Calculations with EAM, performed in LAMMPS, provide the elastic constant C33, minimum optical phonon frequency and elastic constant C12 of the 13 crystals of space group R-3m tabulated below.

```
crystal   C33 (GPa)  min. optical phonon at Γ (cm⁻¹)  C12 (GPa)
Pd5Pt3        358.7                            78.68      217.4
Ni4PdPt       320.7                           -80.28      126.8
Fe2CoNi       287.1                            80.67      108.6
Co3Cu         283.2                            87.67      116.5
Fe2Ni2Pt      278.3                            47.70      126.7
Ni3Pd2        251.1                            57.21      111.6
Ta7Ni6        245.5                            31.92      123.3
Cu4Pt         233.0                            47.24      112.9
Ni3Ag2        213.5                            53.48       87.8
Ta7Cu6        201.8                            21.17      118.3
Ni3Au2        199.5                            40.00      109.6
Cu3Ag2        198.9                            51.22       85.7
Al3Cu4        136.3                            48.08       65.6
```

As a rule, though not without exceptions, a higher elastic constant C12 is accompanied by a higher elastic constant C33. A counterexample is provided by Ta7Cu6 and Fe2CoNi. The former has the higher elastic constant C12, 118.3 GPa as opposed to 108.6 GPa, but the lower elastic constant C33, 201.8 GPa as opposed to 287.1 GPa. Taken as a group, the 3 crystals that contain palladium have a mean elastic constant C33 of 310.2 GPa, against 227.7 GPa for the rest of the table.

It should be understood that the negative values in the phonon table stand for imaginary frequencies, and that these indicate an instability of the structure in this form.